# Computed minimum direct gaps, crystals that contain arsenic

The table gives minimum direct gaps for 9 crystals that contain arsenic, calculated with PBEsol in FLEUR. The structures used here were relaxed in advance at the LDA level. The mean atomic mass comes from the formula, not from the calculations.

```
crystal	structure	minimum direct gap (eV)	mean atomic mass (u)
BAs	zinc blende	3.3	42.87
AlAs	zinc blende	2.0	50.95
AlAs	wurtzite	1.8	50.95
LiBeAs	P4/nmm	1.3	30.29
Ga5As3P2	I-4m2	1.1	63.53
Al3In3As5P	P3m1	0.6	69.25
In2AsP	P-4m2	0.2	83.88
Ga2InAs2P	P3m1	0.2	72.51
GaB2SbAs2	P3m1	0.2	60.49
```

- Taking the 3 crystals that contain indium, the minimum direct gap averages 0.3 eV, against 1.6 eV for the remainder.
- As a rule, though with exceptions, a crystal with a higher mean atomic mass here has a smaller minimum direct gap.
- Not every pair follows the tendency. AlAs (zinc blende) has a higher mean atomic mass than LiBeAs (50.95 u and 30.29 u), but its minimum direct gap is larger (2.0 eV and 1.3 eV).
- Likewise for Al3In3As5P and GaB2SbAs2. The mean atomic mass of Al3In3As5P is higher (69.25 u against 60.49 u), but its minimum direct gap is larger (0.6 eV against 0.2 eV).